This table gives change in volume per atom and distance to the site's neighbours for 10 point defects in crystals that contain phosphorus. They were computed in UPET 0.3.1 at the PET-OMat-S level.

\begin{tabular}{lrrrr}
\hline
crystal & crystal structure & defect & change in volume (\%) & mean distance to neighbours (Å) \\
\hline
Ga3In3As5P & P3m1 & 20\% C & -8.362 & 2.302 \\
AlGa3PN3 & P3m1 & 8.33\% Si & -0.510 & 1.853 \\
Al6AsP5 & Cm & S-doped, cell of 36 atoms & -0.347 & 2.458 \\
Al2PN & R3m & 14.3\% Ge & 0.143 & 2.398 \\
BaPd2P2 & Fmmm & Se-doped, cell of 30 atoms & 0.709 & 2.566 \\
CoWP & Pnma & Hf-doped, cell of 24 atoms & 1.116 & 2.804 \\
Hf4BiAsP2 & P-6m2 & Y-doped, cell of 32 atoms & 1.220 & 2.668 \\
In6AsP5 & C222 & 10\% Ge & 1.308 & 2.622 \\
InBAsP & P3m1 & S-doped, cell of 36 atoms & 2.416 & 2.500 \\
In5Sb2P3 & Imm2 & Te-doped, cell of 30 atoms & 2.799 & 2.939 \\
\hline
\end{tabular}

Te-doped In5Sb2P3 has the largest distance to the site's neighbours, 2.939 Å, while AlGa3PN3 with 8.33% Si has the smallest, 1.853 Å. Across the table, the distance to the site's neighbours tends to be larger in crystals whose change in volume per atom is larger.

S-doped InBAsP and Hf-doped CoWP go against this tendency. The change in volume per atom of S-doped InBAsP is larger (2.416 % against 1.116 %), yet its distance to the site's neighbours is smaller: 2.500 Å against 2.804 Å. The mean distance to the site's neighbours is 2.236 Å for the 3 crystals that contain aluminium and 2.629 Å for the others.